Each of the 12 crystals of space group Cmmm that contain carbon in this table has its density of states near the Fermi level and lattice parameter b given, calculated with r2SCAN in the unnamed plane-wave code.

| crystal | DOS within 0.2 eV of the Fermi level (states/eV per atom) | b (Å) |
|---|---|---|
| V4C3 | 0.58 | 8.2384 |
| V4C3O | 0.46 | 8.3475 |
| Mo4C3 | 0.41 | 8.5601 |
| Ti4C3 | 0.44 | 8.6007 |
| W4C3 | 0.33 | 8.6400 |
| ZrTi3C4 | 0.13 | 8.8615 |
| Ta3NbC4 | 0.32 | 8.9228 |
| ZrTa3C4 | 0.28 | 9.0388 |
| ZrNb3C4 | 0.34 | 9.0684 |
| Zr3VC4 | 0.33 | 9.1329 |
| ZrHf3C4 | 0.12 | 9.3160 |
| Zr4C3O | 0.23 | 9.3480 |

The density of states near the Fermi level ranges from 0.12 states/eV per atom for ZrHf3C4 up to 0.58 states/eV per atom for V4C3. Crystals with a larger lattice parameter b mostly have a lower density of states near the Fermi level.

Zr3VC4 and ZrTi3C4 go against this. Zr3VC4 has the larger lattice parameter b, 9.1329 Å to 8.8615 Å, while its density of states near the Fermi level of 0.33 states/eV per atom is higher than the 0.13 states/eV per atom of ZrTi3C4. Compare ZrNb3C4 with Ta3NbC4 as well. The lattice parameter b is larger for ZrNb3C4 (9.0684 Å) than for Ta3NbC4 (8.9228 Å), and still the density of states near the Fermi level of ZrNb3C4 is higher: 0.34 states/eV per atom against 0.32 states/eV per atom. If we group by whether the crystals contain zirconium, the 6 that do average 0.24 states/eV per atom in density of states near the Fermi level, and the others 0.42 states/eV per atom.